# Crystals that contain barium, bulk modulus, minimum optical phonon frequency and Young's modulus

This entry collects 15 crystals that contain barium. For each one I list the bulk modulus, minimum optical phonon frequency and Young's modulus, calculated in MACE at the MACE-MPA-0+D3(BJ) level.

```
crystal,structure,bulk modulus (GPa),min. optical phonon at Γ (cm⁻¹),Young's modulus (GPa)
BaTiO3,cubic perovskite,180.12,-199.76,277.36
Ba3Hf2SnO9,P4/mmm,155.46,68.72,237.82
BaSrZr2O6,Fm-3m,159.12,-147.63,227.28
BaCaZr2O6,Fm-3m,161.78,-193.49,222.04
Ba2SrSn3O9,Cmmm,141.81,44.93,215.42
Ba3HfTi2O9,Amm2,130.39,82.71,209.37
Ba3Ti2SnO9,Amm2,121.24,85.15,197.18
BaTiSO2,P4/mmm,121.53,-339.43,170.79
Ba3Sn2O7,I4/mmm,117.92,69.34,162.21
Ba3Pb2O7,I4/mmm,89.35,49.77,115.51
Ba6Na2BiAsO12,R-3,76.91,78.51,103.43
Ba3Lu2O6,I4/mmm,92.65,50.06,90.82
BaSrBi4O12,P2/m,64.33,37.36,72.12
BaYbPI,R3m,39.42,77.23,57.54
Cs2BaPbCl6,P4/mmm,21.08,-51.67,23.19
```

- BaTiO3 has the highest bulk modulus in the table (180.12 GPa), and Cs2BaPbCl6 has the lowest bulk modulus (21.08 GPa).
- As a rough rule, a higher Young's modulus comes with a higher bulk modulus in these crystals.
- I note Ba3Hf2SnO9 as an exception. Against BaCaZr2O6, it has the higher Young's modulus (237.82 GPa against 222.04 GPa), while its bulk modulus is lower (155.46 GPa against 161.78 GPa).

A note on the phonon frequencies: I list imaginary frequencies as negative numbers. Where one appears, the structure is not stable in this form. A caveat: calculations of this kind don't show which of these crystals can be made, and a few exist only in theory.